Computed elastic constant C44 and electron mean free path at 300 K of crystals that contain platinum

Listed below are 12 crystals that contain platinum together with their elastic constant C44 and electron mean free path at 300 K. The values come from PBEsol calculations performed in the unnamed code.

```
crystal,structure,C44 (GPa),electron mean free path at 300 K (nm)
PtSn2,fluorite,23.57,14
Ga2Pt,antifluorite,29.09,8
Cu3AgPt2,P3m1,48.77,29
PdPtGe,I-4m2,54.65,23
V7Pt,Im-3m,55.13,7
Pd5Pt3,R-3m,55.73,6
ZrPtRuSi2,I-4m2,79.38,7
Ti2Al2Cu2PdPt,P-4m2,97.19,3
Al3NiCuPt,P4mm,103.97,12
MgTaPt2,P4/mmm,118.06,17
TaAlCoPt,P4mm,140.25,10
NbPtRu2,P4/mmm,227.44,9
```

In this set of crystals, the elastic constant C44 shows no clear dependence on the electron mean free path at 300 K. The elastic constant C44 is highest for NbPtRu2 and lowest for PtSn2, with values of 227.44 GPa and 23.57 GPa respectively.